### Formation energy, lattice parameter a and effective electron mass of crystals of space group R3

With SIESTA, the formation energy, lattice parameter a and effective electron mass were computed at the vdW-DF-cx level for 11 crystals of space group R3, which are collected in the following table.

| crystal | formation energy (eV/atom) | a (Å) | electron mass (mₑ) |
|---|---|---|---|
| GaIn3O6 | -1.74 | 5.44 | 0.147 |
| ScAl2InO6 | -2.94 | 5.10 | 0.386 |
| Sc2GaInSe6 | -1.11 | 6.78 | 0.251 |
| LaSc2AlO6 | -3.70 | 5.44 | 3.382 |
| ScGa2InO6 | -2.36 | 5.24 | 0.285 |
| ScAlGaInO6 | -2.64 | 5.18 | 0.324 |
| Li2BiSbO6 | -1.45 | 5.44 | 0.423 |
| Sc2GaInO6 | -2.88 | 5.33 | 0.427 |
| Sc2GaInS6 | -1.48 | 6.45 | 1.134 |
| Li2WSnO6 | -2.15 | 5.20 | 0.731 |
| GaAsP2S6 | -0.38 | 6.33 | 1.160 |

At the upper end of the range of lattice parameter a lies Sc2GaInSe6 with 6.78 Å. At the lower end lies ScAl2InO6 with 5.10 Å. For most crystals in the table, a higher formation energy is accompanied by a larger lattice parameter a. Against this tendency, the lattice parameter a of Li2WSnO6 (5.20 Å) is smaller than that of LaSc2AlO6 (5.44 Å), even though the formation energy of Li2WSnO6 (-2.15 eV/atom) is higher than that of LaSc2AlO6 (-3.70 eV/atom). A mean lattice parameter a of 5.30 Å is obtained for the 8 crystals that contain oxygen, compared with 6.52 Å for the others.